The table lists the surface energy and density of states near the Fermi level of 11 films that contain nitrogen, calculated with PBEsol in Quantum ESPRESSO.

| crystal | crystal structure | film | surface energy (J/m²) | DOS within 0.2 eV of the Fermi level (states/eV per atom) |
|---|---|---|---|---|
| HfTiN(100) | Cmmm | 7.0 Å | 2.29 | 0.71 |
| Ti2AlN(11-20) | P6_3/mmc | 5.9 Å | 2.47 | 0.67 |
| TiN(11-20) | WC type | 5.7 Å | 2.56 | 0.64 |
| Mo2N(10-11) | R-3m | 12.3 Å | 2.62 | 0.62 |
| HfN(110) | rock salt | 7.9 Å | 3.06 | 0.58 |
| WMo3N4(11-20) | P-6m2 | 5.7 Å | 2.67 | 0.57 |
| TiAlN2(11-20) | R-3m | 5.8 Å | 3.04 | 0.49 |
| Nb3CN2(001) | Immm | 14.1 Å | 2.13 | 0.47 |
| Ta2WN3(10-10) | P-62m | 8.9 Å | 2.77 | 0.44 |
| Zr2HfN3(110) | I4/mmm | 9.1 Å | 1.68 | 0.38 |
| Zr3Hf2N5(010) | Immm | 6.8 Å | 1.65 | 0.35 |

HfN(110) has the highest surface energy, 3.06 J/m², and Zr3Hf2N5(010) the lowest, 1.65 J/m². In this table, density of states near the Fermi level and surface energy show no clear relation.